Density, volume per atom and band gap of crystals that contain zinc

The values of density, volume per atom and band gap shown here for 10 crystals that contain zinc were obtained from calculations with WC, run in SIESTA 5.4.2. The mean atomic mass in the table comes from the formula of each crystal rather than from the calculations.

| crystal | density (g/cm³) | volume per atom (Å³) | band gap (eV) | mean atomic mass (u) |
|---|---|---|---|---|
| Mg3ZnO4 (Pmmm) | 4.393 | 9.557 | 2.971 | 25 |
| ZnSiN2 (P3m1) | 4.804 | 10.496 | 0.784 | 30 |
| MgZnO2 (P4/mmm) | 5.254 | 9.614 | 1.650 | 30 |
| MgZn5O6 (P-3m1) | 6.466 | 9.570 | 1.520 | 37 |
| Mg2ZnCd5O8 (Pm) | 5.713 | 14.607 | 0.232 | 50 |
| CaZn5 (P6/mmm) | 6.084 | 16.694 | 0.000 | 61 |
| ZnAg2SnS4 (I-4) | 4.820 | 22.741 | 0.423 | 66 |
| ZnSe (wurtzite) | 5.213 | 22.991 | 1.380 | 72 |
| Zn3Hg2SeS4 (R3m) | 5.878 | 22.730 | 0.000 | 80 |
| ZnAlSbTe (R3m) | 4.829 | 29.376 | 1.190 | 85 |

In most pairs of crystals, the one with the higher mean atomic mass also has the larger volume per atom. The comparison of MgZn5O6 with ZnSiN2 runs against the tendency: the mean atomic mass of MgZn5O6 is higher (37 u against 30 u), whereas its volume per atom is smaller (9.570 Å³ against 10.496 Å³). Averaged over the 4 crystals that contain oxygen, the volume per atom is 10.837 Å³, while the remaining crystals average 20.838 Å³.